The table gives the density and volume per atom calculated for 9 crystals that contain iodine. The calculations were performed with VASP at the LDA level. The values of the mean atomic mass follow from the formula of each crystal and are not computed quantities.

| crystal | structure | density (g/cm³) | mean atomic mass (u) | volume per atom (Å³) |
|---|---|---|---|---|
| NaIO4 | I4_1/a | 4.634 | 35.65 | 12.8 |
| SnH5CI3N2 | Amm2 | 3.872 | 45.37 | 19.5 |
| NbPI | P-6m2 | 6.467 | 83.59 | 21.5 |
| CuI | zinc blende | 6.245 | 95.22 | 25.3 |
| Zn4SiIBr3 | P-43m | 4.450 | 72.91 | 27.2 |
| InCuI4 | P-3m1 | 6.374 | 114.33 | 29.8 |
| InI | NiAs type | 5.392 | 120.86 | 37.2 |
| BiI | C2/m | 7.398 | 167.94 | 37.7 |
| Cs4GeSnPb2I12 | Pm | 5.520 | 133.01 | 40.0 |

A tendency for the volume per atom to be larger in crystals whose mean atomic mass is higher can be seen in the table. A deviation is observed for NbPI compared with Zn4SiIBr3. Its mean atomic mass is higher (83.59 u against 72.91 u), but its volume per atom (21.5 Å³) is smaller than that of Zn4SiIBr3 (27.2 Å³). The smallest volume per atom is obtained for NaIO4, with 12.8 Å³, and the largest for Cs4GeSnPb2I12, with 40.0 Å³.